Calculations with PET-OMAD-S in UPET were carried out for 7 crystals that contain nitrogen. The table lists the resulting Young's modulus, Poisson's ratio and isotopically pure lattice thermal conductivity at 300 K.

| crystal | structure | Young's modulus (GPa) | Poisson's ratio | lattice thermal conductivity at 300 K, single isotopes (W/(m K)) |
|---|---|---|---|---|
| B3PN2 | I-4m2 | 539.3 | 0.15 | 224.4 |
| Sc2AlN3 | P-3m1 | 363.2 | 0.23 | 20.4 |
| GaInB2N4 | I-4 | 357.8 | 0.26 | 33.4 |
| YScN2 | Pmmn | 321.9 | 0.19 | 10.0 |
| YSc3InN5 | R3m | 301.5 | 0.23 | 9.3 |
| ScAlIn2N4 | P2/m | 274.6 | 0.27 | 4.9 |
| LuScIn2N4 | P2/m | 270.9 | 0.26 | 7.0 |

The upper end of the Poisson's ratio range was 0.27, for ScAlIn2N4. The lower end was 0.15, for B3PN2. A higher Poisson's ratio mostly went together with a lower Young's modulus. GaInB2N4 and YSc3InN5 went against this trend. GaInB2N4 had the higher Poisson's ratio of the two (0.26 against 0.23), yet its Young's modulus was higher: 357.8 GPa against 301.5 GPa.